# Table of minimum optical phonon frequency, density of states near the Fermi level, density and maximum zone-centre phonon frequency without LO shift for crystals of space group I4/mcm

The following minimum optical phonon frequency, density of states near the Fermi level, density and maximum zone-centre phonon frequency without LO shift of 15 crystals of space group I4/mcm were calculated with the unnamed code at the r2SCAN level.

```
crystal  min. optical phonon at Γ (cm⁻¹)  DOS within 0.2 eV of the Fermi level (states/eV per atom)  density (g/cm³)  max. phonon at Γ, no LO shift (cm⁻¹)
Th2Si                              -62.7                                                       0.62             10.0                                   273
Th2Cu                               27.6                                                       1.06             11.5                                   137
Th2Au                               40.6                                                       1.15             13.1                                   117
Th2Ge                               50.1                                                       0.61             10.6                                   169
Th2In                               54.9                                                       0.95             10.4                                   158
Na2Zn                               56.7                                                       0.35              2.4                                   229
Th2Pd                               60.5                                                       0.99             11.9                                   134
In2Cu                               68.7                                                       0.35              8.3                                   166
Th2Sn                               70.2                                                       0.68             10.3                                   159
Zr2Fe                               78.1                                                       0.87              7.1                                   253
Zr2Rh                               82.8                                                       1.29              8.0                                   202
CoSn2                               98.7                                                       0.45              9.1                                   226
Ti2Ni                              131.3                                                       1.35              5.8                                   288
Al2Cu                              148.1                                                       0.32              4.5                                   333
Mn2B                               230.2                                                       0.77              7.8                                   637
```

A higher density generally goes with a lower maximum zone-centre phonon frequency without LO shift across these crystals. Compare Mn2B with Na2Zn: the density is 7.8 g/cm³ against 2.4 g/cm³, while the maximum zone-centre phonon frequency without LO shift is 637 cm⁻¹ against 229 cm⁻¹, so the maximum zone-centre phonon frequency without LO shift of Mn2B is higher despite its higher density. Averaged over the 7 crystals that contain thorium, the density is 11.1 g/cm³, compared with 6.6 g/cm³ for the rest. In Th2Si 10.0 g/cm³, Th2Ge 10.6 g/cm³, Th2Sn 10.3 g/cm³, one element moves down its group, and the density rises at some steps and falls at others.

The table reports imaginary phonon frequencies as negative numbers. Any negative entry marks the structure as unstable in its current form.